### Elastic constant C11, density and maximum zone-centre phonon frequency without LO shift of crystals that contain lanthanum

For 13 crystals that contain lanthanum we have calculated the elastic constant C11, density and maximum zone-centre phonon frequency without LO shift with MACE-MPA-0, using MACE 0.3.16, and the results are collected in the following table. The column for the mean atomic mass requires no calculation, as it is given by the formula of each crystal.

| crystal | mean atomic mass (u) | C11 (GPa) | density (g/cm³) | max. phonon at Γ, no LO shift (cm⁻¹) |
|---|---|---|---|---|
| La2TiCuO6 (Fm-3m) | 48.5 | 221.15 | 6.6 | 750 |
| La2BeSnO6 (R-3) | 50.2 | 204.54 | 6.9 | 636 |
| LaSc2BiO6 (P-3m1) | 53.4 | 194.76 | 5.9 | 620 |
| LaAlBi2O6 (R3) | 68.0 | 121.30 | 7.6 | 599 |
| LaY2N3 (P-3m1) | 59.8 | 264.14 | 6.2 | 512 |
| LaEuO3 (P3m1) | 67.8 | 168.43 | 7.1 | 418 |
| La4MgP4O (P-43m) | 72.0 | 90.50 | 4.8 | 396 |
| La4P2S3 (P-6m2) | 79.3 | 83.97 | 4.6 | 328 |
| LaAl3Ag2 (P6/mmm) | 72.6 | 127.80 | 6.0 | 320 |
| La2MnAl8 (P4/mmm) | 49.9 | 144.30 | 4.1 | 304 |
| LaSc2S4Br (P4/mmm) | 54.6 | 87.00 | 3.0 | 256 |
| La3AlN (Pm-3m) | 91.5 | 113.50 | 5.9 | 207 |
| La3Pd3As4 (I-43d) | 103.6 | 91.14 | 7.5 | 160 |

In most cases, a crystal with a higher elastic constant C11 also has a higher maximum zone-centre phonon frequency without LO shift, though this should be read as a tendency rather than a strict rule. The tendency does not hold for La3AlN and La4P2S3. With a higher elastic constant C11 (113.50 GPa against 83.97 GPa), La3AlN still has a lower maximum zone-centre phonon frequency without LO shift (207 cm⁻¹ against 328 cm⁻¹). Of the crystals in the table, LaY2N3 has the highest elastic constant C11, 264.14 GPa, and La4P2S3 the lowest, 83.97 GPa. Whether all of these crystals can be made is not something calculations of this kind reveal, and some exist only on paper.